Below you find the effective electron mass, shear modulus and elastic constant C13 for 9 crystals that contain silicon. The numbers are calculated values. We used LDA in CP2K.

| crystal | structure | electron mass (mₑ) | shear modulus (GPa) | C13 (GPa) |
|---|---|---|---|---|
| Mg2TiSiO6 | R3 | 2.042 | 107.32 | 90 |
| Zn2SiGeP4 | I-4 | 0.557 | 57.28 | 67 |
| Si3Ge3N8 | R3 | 0.492 | 132.10 | 110 |
| SiGe | P-6m2 | 0.384 | 61.43 | 29 |
| SiC | P-6m2 | 0.349 | 170.07 | 32 |
| SiPbC2 | P3m1 | 0.318 | 115.67 | 52 |
| SiSeS | P3m1 | 0.303 | 31.31 | 11 |
| Si2SnC3 | I-4m2 | 0.279 | 155.62 | 126 |
| SiSn | wurtzite | 0.121 | 43.44 | 26 |

The highest elastic constant C13 belongs to Si2SnC3 (126 GPa). The lowest elastic constant C13 belongs to SiSeS (11 GPa). In most cases a higher shear modulus goes with a higher elastic constant C13. The tendency does not always hold. For SiC the shear modulus is 170.07 GPa, for Mg2TiSiO6 it is 107.32 GPa. The elastic constant C13 of SiC is 32 GPa, which is lower than the 90 GPa of Mg2TiSiO6.